### Calculated band gaps of crystals of space group R-3c

Below are 13 crystals of space group R-3c with their band gaps. The values come from r2SCAN calculations run in Quantum ESPRESSO 7.5. The crystal structures were relaxed beforehand with PBE. Unlike the other columns, the mean atomic mass needs no calculation. The formula fixes it.

```
crystal   mean atomic mass (u)  band gap (eV)
CoH3                     15.49            0.2
SO3                      20.01            1.7
Al2O3                    20.39            6.6
LiMnF3                   23.77            2.9
ScAlO3                   23.99            4.5
RuH3                     26.02            0.0
BaMgC2O6                 28.17            5.1
Ti2O3                    28.75            0.0
YAlO3                    32.78            5.7
RhF3                     39.98            1.2
NbCuO3                   40.89            0.5
LaAlO3                   42.78            4.6
WO3                      57.96            0.6
```

Between the band gap and the mean atomic mass, this table shows no clear connection. Splitting the table helps here. The 4 crystals that contain aluminium have a mean band gap of 5.3 eV, the others one of 1.4 eV. Replacing one element by the next one down its group gives no steady change in the band gap: ScAlO3 4.5 eV, YAlO3 5.7 eV, LaAlO3 4.6 eV.